A comparison of films with (001) faces by surface energy and maximum atomic spin moment

The table below lists the surface energy and maximum atomic spin moment of 9 films with (001) faces, all of which I calculated with PBE in GPAW 26.7.0.

| crystal | crystal structure | film | surface energy (J/m²) | max. spin moment of an atom (μB) |
|---|---|---|---|---|
| Cr3S4(001) | C2/m | 10.8 Å | 1.21 | 2.61 |
| Sr2MnO4(001) | I4/mmm | 18.8 Å | 0.54 | 2.62 |
| Co(001) | fcc | 8.8 Å | 2.52 | 1.88 |
| Sr2CrO4(001) | I4/mmm | 6.4 Å | 0.58 | 1.78 |
| KMnS2(001) | C2/c | 12.2 Å | 0.54 | 2.90 |
| Ni(001) | fcc | 19.3 Å | 2.26 | 0.77 |
| MnGe(001) | P2_13 | 9.5 Å | 1.34 | 2.96 |
| MnTe2(001) | Fd-3m | 5.5 Å | 0.33 | 3.21 |
| Ni3Pd2(001) | Immm | 6.8 Å | 1.52 | 0.86 |

At the top of the range for maximum atomic spin moment is MnTe2(001) with 3.21 μB, and at the bottom is Ni(001) with 0.77 μB. In general I found that a higher surface energy goes together with a smaller maximum atomic spin moment, but not in every case. An example that breaks the pattern is Co(001) compared with Ni3Pd2(001). Its surface energy (2.52 J/m²) is higher than that of Ni3Pd2(001) (1.52 J/m²), and still its maximum atomic spin moment (1.88 μB) is larger than the 0.86 μB of Ni3Pd2(001). MnGe(001) and Sr2MnO4(001) also do not follow the pattern. With 1.34 J/m², MnGe(001) has the higher surface energy of the two (Sr2MnO4(001) has 0.54 J/m²), but its maximum atomic spin moment is larger: 2.96 μB for MnGe(001) and 2.62 μB for Sr2MnO4(001). Averaged over the 4 crystals that contain manganese, the maximum atomic spin moment is 2.92 μB. For the remaining crystals the average is 1.58 μB.